Calculated change in volume per atom and distance to the site's neighbours for point defects in crystals that contain aluminium

The values of change in volume per atom and distance to the site's neighbours shown here for 16 point defects in crystals that contain aluminium were obtained from calculations with PET-MAD-S 1.6, run in UPET.

| crystal | crystal structure | defect | change in volume (%) | mean distance to neighbours (Å) |
|---|---|---|---|---|
| Al5Cu2Ag5 | P3m1 | 20% Pb | 9.925 | 3.365 |
| Al4Ni3Pt | P4/mmm | 16.7% Ag | 4.723 | 2.601 |
| Al3GaP2N2 | P3m1 | In-doped, cell of 32 atoms | 1.963 | 2.205 |
| Al | hcp | 2.08% In | 1.374 | 2.914 |
| Al2CuAgTe4 | I-42m | Ge-doped, cell of 32 atoms | 0.796 | 2.755 |
| Al2AsP | R3m | 25% Ge, −1.2% biaxial strain in the (0001) plane | 0.786 | 2.401 |
| AlRh | CsCl type | 6.25% Pt | 0.537 | 2.618 |
| Al4Cu15 | P4/mmm | 3.33% Li | 0.275 | 2.601 |
| Al2Cu | I4/mcm | 3.12% Li | 0.142 | 2.939 |
| Ga3AlAs4 | Amm2 | 12.5% Ge | 0.038 | 2.408 |
| Al5Mo | R-3c | 3.33% Ga | -0.017 | 2.778 |
| GaAl3As4 | C2/m | 6.25% Se, −1.2% biaxial strain in the (11-20) plane | -0.039 | 2.736 |
| AlGa3Sb4 | R3m | 8.33% Si | -0.167 | 2.639 |
| Al2GaAs3 | P3m1 | 11.1% Si | -0.214 | 2.411 |
| HfAl | P4/mmm | 12.5% Nb | -1.178 | 2.928 |
| CaAl2 | cubic Laves | Si-doped, cell of 24 atoms | -1.200 | 2.835 |

- The change in volume per atom ranges from -1.200 % for Si-doped CaAl2 to 9.925 % for Al5Cu2Ag5 with 20% Pb.
- Sorting the crystals by distance to the site's neighbours does not bring any clear order into their changes in volume per atom.
- Although the distance to the site's neighbours of Al4Ni3Pt with 16.7% Ag (2.601 Å) is close to that of AlGa3Sb4 with 8.33% Si (2.639 Å), the two differ noticeably in change in volume per atom, with 4.723 % against -0.167 %.